# Comparison of elastic constant C44 and lattice parameter a across crystals with the spinel structure

The following values of elastic constant C44 and lattice parameter a were computed for 9 crystals with the spinel structure. All calculations were performed with PET-OMAD-S in UPET 0.3.1.

| crystal | C44 (GPa) | a (Å) |
|---|---|---|
| ZnAl2Se4 | 54 | 10.5517 |
| Al2CdSe4 | 41 | 10.8143 |
| MgSc2S4 | 30 | 10.5801 |
| Lu2ZnS4 | 29 | 10.6824 |
| Y2ZnSe4 | 24 | 11.3508 |
| CaY2Se4 | 23 | 11.8539 |
| CaCo2Se4 | 20 | 10.4998 |
| Zr2CuSe4 | 16 | 10.7839 |
| Rb2MoO4 | 14 | 10.2660 |

At one end of the range lies ZnAl2Se4, whose elastic constant C44 of 54 GPa is the highest in the table. At the other end lies Rb2MoO4, with 14 GPa. The elastic constant C44 and the lattice parameter a appear to vary independently of each other in this set.